### Data on crystals that contain arsenic: formation energy and mean nearest-neighbour distance

The following data cover 11 crystals that contain arsenic. Their formation energy and mean nearest-neighbour distance were calculated with MACE-MPA-0+D3(BJ), using MACE 0.3.16.

```
crystal     structure  formation energy (eV/atom)  mean nearest-neighbour distance (Å)
Ca3AsPO8          R3m                       -2.81                                1.781
Al4AsP3O16        I-4                       -2.65                                1.608
CsAsO2           Pbcm                       -1.68                                2.079
LiAsSe2            Cm                       -0.61                                2.472
Ga3AsP2          Imm2                       -0.39                                2.372
Al6Sb2As3P         Cm                       -0.32                                2.439
Al2InSbAs2       Imm2                       -0.22                                2.516
GaIn4As5         Imm2                       -0.20                                2.579
Sb4AsTe4Br         Cm                       -0.17                                2.924
Al3InSb3As        R3m                       -0.12                                2.575
Al2BSbAs2        Imm2                       -0.08                                2.250
```

- Where the mean nearest-neighbour distance is larger, the formation energy is generally higher too.
- Compare Al2InSbAs2 with Al2BSbAs2: the mean nearest-neighbour distance is 2.516 Å for Al2InSbAs2 and 2.250 Å for Al2BSbAs2, so larger for Al2InSbAs2, whereas the formation energy of Al2InSbAs2, -0.22 eV/atom, is lower than that of Al2BSbAs2, -0.08 eV/atom.
- The 3 crystals that contain oxygen have a mean formation energy of -2.38 eV/atom, against -0.26 eV/atom for the rest.
- At -0.08 eV/atom, the formation energy of Al2BSbAs2 is the highest in the table. The formation energy of Ca3AsPO8, at -2.81 eV/atom, is the lowest.